**Transverse speed of sound and shear modulus for a set of crystals of three elements**

For 13 crystals of three elements I computed transverse speed of sound and shear modulus at the PET-OMat-S level in UPET. The table gives the values.

| crystal | structure | transverse speed of sound (km/s) | shear modulus (GPa) |
|---|---|---|---|
| InB4P5 | Cm | 5.0 | 95 |
| La2Ga3In9 | Cm | 1.8 | 22 |
| BeHg3O4 | I-42m | 1.4 | 18 |
| Al3CoNi | R3m | 3.3 | 52 |
| AlIn4As5 | Cm | 2.3 | 28 |
| Fe2Co3Pt | P-3m1 | 2.5 | 68 |
| Ba3SeS2 | P-3m1 | 2.3 | 23 |
| Fe2CoRh | Heusler | 2.3 | 49 |
| NbFeO4 | Cmmm | 3.9 | 78 |
| Mn2Al3Co | P4/mmm | 4.1 | 92 |
| Mn3GaC | Pm-3m | 3.3 | 82 |
| Ge2PbC3 | P3m1 | 3.6 | 95 |
| InCo3O6 | R3 | 3.8 | 98 |

Of all the crystals, InB4P5 has the highest transverse speed of sound, at 5.0 km/s, and BeHg3O4 has the lowest, at 1.4 km/s. In most cases I see a higher transverse speed of sound go along with a higher shear modulus. This does not hold for Ge2PbC3 and NbFeO4. Although Ge2PbC3 has the higher shear modulus (95 GPa against 78 GPa), its transverse speed of sound of 3.6 km/s is lower than that of NbFeO4, 3.9 km/s.